### Formation energy and volume per atom of crystals of four elements

I calculated the formation energy and volume per atom of 10 crystals of four elements with LDA, using GPAW 26.7.0, and the table lists the results.

| crystal | formation energy (eV/atom) | volume per atom (Å³) |
|---|---|---|
| Y3Al3Ni2Pd (P-6) | -0.7363 | 17.62 |
| YAlIn2N4 (P2/m) | -0.7618 | 11.71 |
| ScZrCo4Si4 (Cmmm) | -0.9071 | 12.94 |
| Ba2InSbO6 (P4/mmm) | -2.4439 | 13.88 |
| Mg2GeSnO6 (R3) | -2.4665 | 10.19 |
| Al9AgIrRu (P4mm) | -0.2462 | 14.52 |
| Al6GaBP8 (P1) | -0.4795 | 18.83 |
| BeCd2Te2S (I-4m2) | -0.4314 | 25.67 |
| GaInAg2Te4 (Fmm2) | -0.2028 | 30.16 |
| Ag2HgSiTe4 (I-42m) | -0.0612 | 29.43 |

I find the largest volume per atom for GaInAg2Te4 and the smallest for Mg2GeSnO6, at 30.16 Å³ and 10.19 Å³ respectively. I see a general tendency for the formation energy to be higher in crystals whose volume per atom is larger. The tendency does not hold for Ba2InSbO6 and YAlIn2N4: with 13.88 Å³ the volume per atom of Ba2InSbO6 is larger than the 11.71 Å³ of YAlIn2N4, while the formation energy of Ba2InSbO6, -2.4439 eV/atom, is lower than that of YAlIn2N4, -0.7618 eV/atom. Among the crystals that contain tellurium, 3 in all, the volume per atom averages 28.42 Å³. The remaining crystals average 14.24 Å³.

With LDA, volumes tend to come out slightly smaller than measured ones, which makes the densities slightly too high.